The following values of mean nearest-neighbour distance and density were obtained from PBEsol calculations in Quantum ESPRESSO 7.5 for 10 crystals of four elements.

| crystal | structure | mean nearest-neighbour distance (Å) | density (g/cm³) |
|---|---|---|---|
| K2AgSbI6 | Fm-3m | 3.162 | 4.4 |
| MgSnPbS3 | P3m1 | 2.768 | 5.5 |
| Hf2Si2PI | P4mm | 2.659 | 8.4 |
| Sc2AlGaSe6 | Cm | 2.516 | 4.8 |
| Mg2Hg2SeS3 | P3m1 | 2.508 | 5.2 |
| Sc2AlGa3P6 | P31m | 2.389 | 3.2 |
| Cs2NbSbO6 | P4/mmm | 2.214 | 6.9 |
| TiNb2MoN4 | P-3m1 | 2.175 | 7.9 |
| SrTi2PbO6 | Imm2 | 2.018 | 6.7 |
| GaB4P2N3 | R3m | 1.669 | 3.9 |

The mean nearest-neighbour distance and the density show no clear relation in this table. The mean nearest-neighbour distance ranges from 1.669 Å for GaB4P2N3 to 3.162 Å for K2AgSbI6.